Each row holds one of 19 crystals that contain indium, with its longitudinal speed of sound and mean nearest-neighbour distance as calculated by PBEsol in GPAW 26.7.0.

| crystal | structure | longitudinal speed of sound (km/s) | mean nearest-neighbour distance (Å) |
|---|---|---|---|
| AlIn3N4 | P-43m | 6.14 | 2.008 |
| ScInN2 | R3m | 6.21 | 2.101 |
| InBAsP | R3m | 5.34 | 2.141 |
| AlIn2AsN2 | I-4m2 | 5.03 | 2.149 |
| Al2InAs2N | I-4m2 | 5.25 | 2.255 |
| Ti3InC | Pm-3m | 6.99 | 2.273 |
| InN | rock salt | 6.14 | 2.320 |
| MnInCl3 | R3m | 3.82 | 2.586 |
| In3SbP2 | I-4m2 | 4.24 | 2.603 |
| CaMgInAgSe4 | I-4 | 3.60 | 2.608 |
| GaInAg2Te4 | I-4 | 3.39 | 2.686 |
| In4Pt | Im-3m | 3.68 | 2.710 |
| LiIn2Pt | Heusler | 3.77 | 2.817 |
| CaIn2Te4 | I-4 | 2.24 | 2.838 |
| InAg2Au | P-3m1 | 3.36 | 2.878 |
| LiInSn | half-Heusler | 3.68 | 2.887 |
| InBiTe2 | R-3m | 3.03 | 3.163 |
| InCuPb2 | P4/mmm | 2.61 | 3.184 |
| InBr | CsCl type | 2.67 | 3.350 |

At 6.99 km/s, the longitudinal speed of sound of Ti3InC is the highest in the table. CaIn2Te4 sits at the other end with 2.24 km/s. Crystals with a higher longitudinal speed of sound mostly have a smaller mean nearest-neighbour distance. Compare Ti3InC with InBAsP: Ti3InC has a higher longitudinal speed of sound (6.99 km/s against 5.34 km/s), and still its mean nearest-neighbour distance is larger (2.273 Å against 2.141 Å). The 5 crystals that contain nitrogen have a mean longitudinal speed of sound of 5.75 km/s. The others average 3.74 km/s.